For 9 crystals of space group P6_3/mmc we calculated the minimum direct gaps with LDA, using GPAW 26.7.0. The results are collected in the table below. The crystal structures used in these calculations had previously been relaxed with r2SCAN+D3(BJ). Unlike the other columns, the mean atomic mass is obtained from the formula rather than from the calculations.

| crystal | mean atomic mass (u) | minimum direct gap (eV) |
|---|---|---|
| WSe2 | 113.9 | 1.5 |
| GaTe | 98.7 | 0.5 |
| MoSe2 | 84.6 | 1.4 |
| WS2 | 82.7 | 1.7 |
| MoS2 | 53.4 | 1.6 |
| BiF5 | 50.7 | 2.2 |
| SbF5 | 36.1 | 4.0 |
| AsF5 | 28.3 | 4.8 |
| PF5 | 21.0 | 7.3 |

The largest minimum direct gap in the table is that of PF5 (7.3 eV), and the smallest is that of GaTe (0.5 eV). Crystals with a higher mean atomic mass generally have a smaller minimum direct gap.

WSe2 and GaTe depart from this pattern: with 113.9 u against 98.7 u, WSe2 has the higher mean atomic mass, yet its minimum direct gap of 1.5 eV is larger than the 0.5 eV found for GaTe. Averaged over the 4 crystals that contain fluorine, the minimum direct gap is 4.6 eV. For the other crystals the mean is 1.3 eV.